# Comparing distance to the site's neighbours, substitution energy and maximum gap near the Fermi level across bismuth-doped crystals

In this section we compare 11 bismuth-doped crystals. With r2SCAN in the unnamed code, we calculate their distance to the site's neighbours, substitution energy and maximum gap near the Fermi level, which the table lists.

```
crystal,crystal structure,defect,mean distance to neighbours (Å),substitution energy (eV),max. gap near the Fermi level (eV)
Sn2PbSe2S,P3m1,"Bi-doped, cell of 24 atoms",2.9490,1.274,0.27
ZrTiP2Cl2,–,"Bi-doped, sheet, cell of 36 atoms",2.9458,3.002,0.66
CdSe,zinc blende,"Bi-doped, cell of 32 atoms",2.8476,2.487,1.26
MnCd3Te4,Pmm2,"Bi-doped, cell of 32 atoms",2.8434,2.045,0.88
Mg2Cd3Se5,I-4m2,"Bi-doped, cell of 50 atoms",2.8427,2.998,0.98
Ti3SnS8,–,"Bi-doped, sheet, cell of 36 atoms",2.7262,4.461,0.39
Ga2Se3,I4_1md,"Bi-doped, cell of 40 atoms",2.7146,2.265,1.36
Cs2TeCl6,Fm-3m,"Bi-doped, cell of 36 atoms",2.6399,-0.626,2.73
ZrO2,rutile,"Bi-doped, cell of 24 atoms",2.2172,8.540,2.50
SiB3,Imma,"Bi-doped, cell of 64 atoms",2.2075,2.864,1.34
ScTaO4,P2/c,"Bi-doped, cell of 24 atoms",2.0991,8.188,2.73
```

As a rule, the table shows a smaller distance to the site's neighbours for crystals whose maximum gap near the Fermi level is larger. Bi-doped CdSe does not follow this trend. Its maximum gap near the Fermi level is larger than that of Bi-doped Ti3SnS8 (1.26 eV against 0.39 eV), but its distance to the site's neighbours is larger (2.8476 Å against 2.7262 Å). All defects here are neutral. Their energies refer to atoms exchanged with the pure elements.